## Results for crystals that contain aluminium: shear modulus, transverse speed of sound and minimum optical phonon frequency

Below are the shear modulus, transverse speed of sound and minimum optical phonon frequency of 11 crystals that contain aluminium. All values were calculated with PET-OMat-S using UPET.

| crystal | structure | shear modulus (GPa) | transverse speed of sound (km/s) | min. optical phonon at Γ (cm⁻¹) |
|---|---|---|---|---|
| HfCr2AlN4 | P2/m | 161 | 4.499 | 146.29 |
| ScAlGaN3 | I4mm | 142 | 5.303 | 98.56 |
| NbAlC2 | R-3m | 130 | 4.823 | 109.64 |
| AlMo4C3 | P6_3/mmc | 116 | 3.879 | 46.37 |
| MnAl5Co2PtIr | Pm | 83 | 3.044 | 101.64 |
| Al5Ni2Cu2Ir | Cm | 68 | 3.153 | 95.39 |
| Al4Ni3Ag | P4/mmm | 56 | 2.999 | 68.16 |
| Al6Co3AgIr2 | P-3m1 | 56 | 2.522 | 71.03 |
| Al5Ni2 | R-3m | 46 | 3.297 | 59.72 |
| AlIn5P2N4 | Cm | 43 | 2.800 | 51.41 |
| SrZrAl8 | C2/m | 28 | 2.955 | 44.21 |

With 5.303 km/s, ScAlGaN3 has the highest transverse speed of sound listed, while Al6Co3AgIr2 has the lowest at 2.522 km/s. Shear modulus and transverse speed of sound tend to rise together here: a higher transverse speed of sound mostly comes with a higher shear modulus.

Against the tendency, Al5Ni2 has a higher transverse speed of sound than MnAl5Co2PtIr (3.297 km/s against 3.044 km/s) and still a shear modulus that is lower, 46 GPa against 83 GPa. Similarly, the transverse speed of sound of SrZrAl8 (2.955 km/s) is higher than that of Al6Co3AgIr2 (2.522 km/s), and yet the shear modulus of SrZrAl8, 28 GPa, is lower than the 56 GPa of Al6Co3AgIr2.